The table below lists the volume per atom, density, band gap and lattice parameter b of 7 crystals of space group Pmn2_1, all calculated with LAK in VASP 6.6.1.

| crystal | volume per atom (Å³) | density (g/cm³) | band gap (eV) | b (Å) |
|---|---|---|---|---|
| Al2SeS | 25.237 | 2.7 | 2.287 | 5.747 |
| GaAlP2 | 20.906 | 3.2 | 2.243 | 6.730 |
| AlInP2 | 23.535 | 3.6 | 2.189 | 7.037 |
| InAlN2 | 13.041 | 5.4 | 1.708 | 5.907 |
| AlBP2 | 15.981 | 2.6 | 1.259 | 6.329 |
| TiPtGe2 | 17.163 | 9.4 | 0.000 | 5.705 |
| TiPtSi2 | 15.592 | 8.0 | 0.000 | 5.526 |

Of the crystals listed, Al2SeS has the largest volume per atom, 25.237 Å³, and InAlN2 the smallest, 13.041 Å³. There is a general tendency in the table for the volume per atom to be larger when the band gap is larger. InAlN2 and TiPtGe2 show that the rule can fail. The band gap is larger for InAlN2 (1.708 eV) than for TiPtGe2 (0.000 eV), whereas the volume per atom is smaller for InAlN2 (13.041 Å³) than for TiPtGe2 (17.163 Å³).